The table below lists the formation energy and minimum direct gap of 14 crystals that contain germanium, all calculated with PBEsol in VASP 6.6.1.

```
crystal	formation energy (eV/atom)	minimum direct gap (eV)
ZnGeO3 (C2/m)	-1.62	1.58
Al2GeSe (I-42d)	-0.32	1.30
SiGe4 (I-4m2)	0.01	0.28
Ge2SnTe3 (Cm)	-0.15	0.32
Li4Zr2SiGeO10 (P-4m2)	-2.68	4.61
Ba3Ge2 (P4_32_12)	-0.59	0.41
TiGeO4 (F-43m)	-2.37	4.45
ZrSiGe2O8 (P3m1)	-2.32	3.23
ZrTiGe2O6 (Pmm2)	-2.30	2.06
Ge3PbO8 (Cmmm)	-1.50	0.27
HfSiGe2O8 (I-4)	-2.31	1.87
Rb2GePbO4 (C2)	-1.53	2.73
MgIn2GeO6 (R3)	-1.94	2.05
CrAg6GeS8 (Pm)	-0.22	0.56
```

As a rule, though not without exceptions, the crystals whose minimum direct gap is larger have a lower formation energy. Look at Rb2GePbO4 and HfSiGe2O8 to see that the rule is not strict: Rb2GePbO4 has a larger minimum direct gap (2.73 eV against 1.87 eV), but a higher formation energy (-1.53 eV/atom against -2.31 eV/atom). Comparing CrAg6GeS8 with Ge3PbO8 gives another counterexample. The minimum direct gap of CrAg6GeS8, at 0.56 eV, is larger than the 0.27 eV of Ge3PbO8, whereas its formation energy, at -0.22 eV/atom, is higher than the -1.50 eV/atom found for Ge3PbO8. If we separate out the 9 crystals that contain oxygen, their minimum direct gap averages 2.54 eV, against 0.57 eV for the others. The minimum direct gap is largest for Li4Zr2SiGeO10 (4.61 eV) and smallest for Ge3PbO8 (0.27 eV).